Worked example: outward shift of the neighbours and maximum shift of a host atom of point defects in crystals that contain magnesium

In this exercise we work with 11 point defects in crystals that contain magnesium, whose outward shift of the neighbours and maximum shift of a host atom were computed at the SevenNet-l3i5+D3(BJ) level in SevenNet.

| crystal | crystal structure | defect | mean outward shift of neighbours (Å) | max. shift of a host atom (Å) |
|---|---|---|---|---|
| MgSn2O3 | P2_1/m | Mg vacancy, cell of 23 atoms | 0.19 | 0.7 |
| MgSn2Br6 | P-31m | Br vacancy, cell of 26 atoms | 0.01 | 0.3 |
| Mg2TiSiO6 | Cm | O vacancy (next to 1 Si), cell of 29 atoms | -0.11 | 0.3 |
| MgZn2O3 | P3m1 | O vacancy (site 5 of 6), cell of 35 atoms | -0.21 | 0.3 |
| Mg3ZnF8 | Immm | F vacancy (site 1 of 3), cell of 35 atoms | 0.19 | 0.2 |
| MgGa2O4 | spinel | Ga vacancy, cell of 27 atoms | 0.20 | 0.2 |
| Mg2SiSnN4 | I-4 | Mg-on-Si antisite, cell of 32 atoms | 0.24 | 0.2 |
| MgCdS2 | P3m1 | Mg-on-Cd antisite, cell of 36 atoms | -0.09 | 0.1 |
| Mg3ZnS3O | Amm2 | Mg-on-Zn antisite, cell of 32 atoms | 0.05 | 0.1 |
| MgTiO3 | R-3 | Ti-on-Mg antisite, cell of 40 atoms | -0.05 | 0.1 |
| LiMg6GaO8 | P4/mmm | O vacancy (next to 6 Mg), cell of 31 atoms | 0.01 | 0.0 |

Of all entries, the Mg-on-Si antisite in Mg2SiSnN4 shows the largest outward shift of the neighbours (0.24 Å), while the O vacancy in MgZn2O3 shows the smallest (-0.21 Å). Comparing maximum shift of a host atom with outward shift of the neighbours row by row, no consistent pattern appears.